Listed here are 13 crystals of space group C2/m with their band gaps, calculated at the rev-vdW-DF2 level using CP2K. The structures used here had previously been relaxed with r2SCAN. The mean atomic mass follows directly from the formula and does not depend on the calculations.

| crystal | band gap (eV) | mean atomic mass (u) |
|---|---|---|
| KCO2 | 3.44 | 20.8 |
| ScAl5N6 | 2.60 | 22.0 |
| AlGaS3 | 1.49 | 38.6 |
| YAlN2 | 1.04 | 36.0 |
| Pb4TeSe2S | 0.41 | 143.3 |
| YSc2AlN4 | 0.35 | 32.7 |
| AlGaSe3 | 0.22 | 66.7 |
| Ta6C5 | 0.00 | 104.2 |
| Zr3HfN4 | 0.00 | 63.5 |
| HfTa3C2 | 0.00 | 124.2 |
| NbW2Mo3 | 0.00 | 124.7 |
| AlGaTe3 | 0.00 | 95.9 |
| WMo5 | 0.00 | 110.6 |

The table shows a general trend of lower mean atomic masses in crystals with larger band gaps. The tendency does not hold for Pb4TeSe2S and Zr3HfN4. The band gap is 0.41 eV for Pb4TeSe2S and 0.00 eV for Zr3HfN4, so it is larger for Pb4TeSe2S, whereas the mean atomic mass of Pb4TeSe2S (143.3 u) is higher than that of Zr3HfN4 (63.5 u). The band gap decreases steadily along AlGaS3 1.49 eV, AlGaSe3 0.22 eV, AlGaTe3 0.00 eV, where only one element changes, descending one group.